## Computed formation energy, mean nearest-neighbour distance and band gap for a set of crystals that contain strontium

Using PBE+D3 as implemented in SIESTA 5.4.2, we computed the formation energy, mean nearest-neighbour distance and band gap of 7 crystals that contain strontium, and the table shows them side by side.

| crystal | structure | formation energy (eV/atom) | mean nearest-neighbour distance (Å) | band gap (eV) |
|---|---|---|---|---|
| Sr2H3NO6 | P-62m | −1.7180 | 1.3556 | 2.6 |
| BaSrH3NO6 | P-6 | −1.7020 | 1.3700 | 2.6 |
| SrO2 | I4/mmm | −2.0701 | 1.8882 | 2.8 |
| Ba4SrCdO6 | Pmmm | −2.5660 | 2.5932 | 1.8 |
| Sr3CdF8 | Pm-3m | −3.7127 | 2.4482 | 4.9 |
| BaSrO4 | Pmmn | −2.0599 | 1.8960 | 2.5 |
| Ba3Sr2CdO6 | Pmmm | −2.5585 | 2.6289 | 0.9 |

In most rows, mean nearest-neighbour distance and formation energy pull in opposite directions: a larger mean nearest-neighbour distance usually comes with a lower formation energy. Ba3Sr2CdO6 and Sr3CdF8 do not fit the pattern. The mean nearest-neighbour distance of Ba3Sr2CdO6, 2.6289 Å, is larger than that of Sr3CdF8, 2.4482 Å, but its formation energy is higher: −2.5585 eV/atom versus −3.7127 eV/atom.